Change in volume per atom and gap between filled and empty levels of point defects in crystals that contain gallium

Listed below are the change in volume per atom and gap between filled and empty levels of 8 point defects in crystals that contain gallium. All values were calculated with HISS using the unnamed code.

```
crystal     crystal structure                      defect  change in volume (%)  gap between filled and empty levels (eV)
GaHgSbTe                  R3m                      25% Se                 -2.08                                       0.6
Ga2O3                    C2/m                    8.33% Ni                 -0.66                                       3.3
Ga7SbAs3P3               Imm2  Fe-doped, cell of 28 atoms                  0.36                                       0.6
GaCuSe2                 I-42d   W-doped, cell of 32 atoms                  0.58                                       1.2
GaP               zinc blende                    12.5% Na                  1.22                                       2.1
GaAs                     Pa-3  In-doped, cell of 32 atoms                  1.43                                       0.3
GaN                  wurtzite  Sb-doped, cell of 36 atoms                  2.94                                       2.8
Ga3B4P7                 I-4m2                    12.5% Al                  4.27                                       1.4
```

Among the crystals listed, the change in volume per atom is largest for Ga3B4P7 with 12.5% Al at 4.27 % and smallest for GaHgSbTe with 25% Se at -2.08 %. For these crystals, the change in volume per atom shows no clear dependence on the gap between filled and empty levels.